**Calculated maximum atomic spin moment, band gap and volume per atom of crystals that contain oxygen**

Below are calculated values for 10 crystals that contain oxygen. The table gives the maximum atomic spin moment, band gap and volume per atom, computed with PBEsol in the unnamed code.

```
crystal	max. spin moment of an atom (μB)	band gap (eV)	volume per atom (Å³)
ZnNi2O4 (I4_1/a)	0.747	0.0	9.68
TiCr3O6 (R3)	2.164	0.0	9.52
Sr4MnCuO6 (C2/m)	2.797	0.0	14.34
Y2TiCoO6 (Fm-3m)	0.710	0.0	10.68
Gd2SbO2 (I4/mmm)	6.830	0.0	19.58
HfNbVIrO8 (Pmmm)	0.991	0.0	11.14
SrCaRu2O6 (I-42m)	0.817	0.0	11.55
Cr3PO7 (R3m)	2.311	0.0	11.26
Ba2TiFeO6 (P4/mmm)	2.584	0.0	12.11
Ta2NbMnO8 (Imm2)	3.714	0.0	11.54
```

As a tendency, the maximum atomic spin moment is larger in crystals whose volume per atom is larger. Y2TiCoO6 and TiCr3O6 go against this. Y2TiCoO6 has a larger volume per atom (10.68 Å³ against 9.52 Å³), yet its maximum atomic spin moment is smaller (0.710 μB against 2.164 μB). SrCaRu2O6 and Cr3PO7 form one more exception. The volume per atom is larger for SrCaRu2O6 (11.55 Å³) than for Cr3PO7 (11.26 Å³). The maximum atomic spin moment, however, is smaller for SrCaRu2O6. It is 0.817 μB, compared with 2.311 μB for Cr3PO7. The volume per atom is largest for Gd2SbO2 (19.58 Å³) and smallest for TiCr3O6 (9.52 Å³). A similar volume per atom does not mean a similar maximum atomic spin moment. SrCaRu2O6 has 11.55 Å³ and Ta2NbMnO8 has 11.54 Å³, but their maximum atomic spin moments are 0.817 μB and 3.714 μB.